# Computed defect formation energy and density of states near the Fermi level of point defects in crystals that contain carbon

Let's start with the table. It holds the defect formation energy and density of states near the Fermi level of 11 point defects in crystals that contain carbon, all computed with PBEsol in VASP.

```
crystal   crystal structure                                              defect  defect formation energy (eV)  DOS within 0.4 eV of the Fermi level (states/eV per atom)
Ti2CN                  R-3m  Ti vacancy (next to 3 C and 3 N), cell of 31 atoms                         6.330                                                      0.265
TaC                  P6_3mc          Ta vacancy (site 1 of 2), cell of 31 atoms                         4.395                                                      0.381
Hf2NbCN2               P3m1                        Nb vacancy, cell of 23 atoms                         3.460                                                      0.229
Hf2CO                  R-3m                        Hf vacancy, cell of 27 atoms                         2.606                                                      0.248
SnC                     R3m                   Cu interstitial, cell of 33 atoms                         2.333                                                      0.135
HfTa4C5                R-3m           C vacancy (site 1 of 3), cell of 39 atoms                         1.232                                                      0.306
Si5C                  I-4m2                   Cu interstitial, cell of 31 atoms                         0.631                                                      0.162
Ga2CO                  P3m1  Ga vacancy (next to 1 C and 3 O), cell of 35 atoms                        -0.055                                                      0.154
HfTi2CN2             I4/mmm                 Ti-on-Hf antisite, cell of 30 atoms                        -0.207                                                      0.340
Nb3MoCN2               I4mm                   N-on-C antisite, cell of 35 atoms                        -1.320                                                      0.492
Ti4CN3               P4/mmm                   N-on-C antisite, cell of 32 atoms                        -1.989                                                      0.374
```

Sorting by density of states near the Fermi level tells you little about the defect formation energy. The two don't follow each other in any obvious way in this set. If you scan the defect formation energy column, the top value belongs to the Ti vacancy in Ti2CN with 6.330 eV and the bottom value to the N-on-C antisite in Ti4CN3 with -1.989 eV. Take the Ta vacancy in TaC and the N-on-C antisite in Ti4CN3, with density of states near the Fermi level values of 0.381 states/eV per atom and 0.374 states/eV per atom. Those are nearly the same, but the defect formation energy comes out as 4.395 eV for the Ta vacancy in TaC and -1.989 eV for the N-on-C antisite in Ti4CN3.

The defects are neutral, and their energies are for atoms exchanged with the pure elements.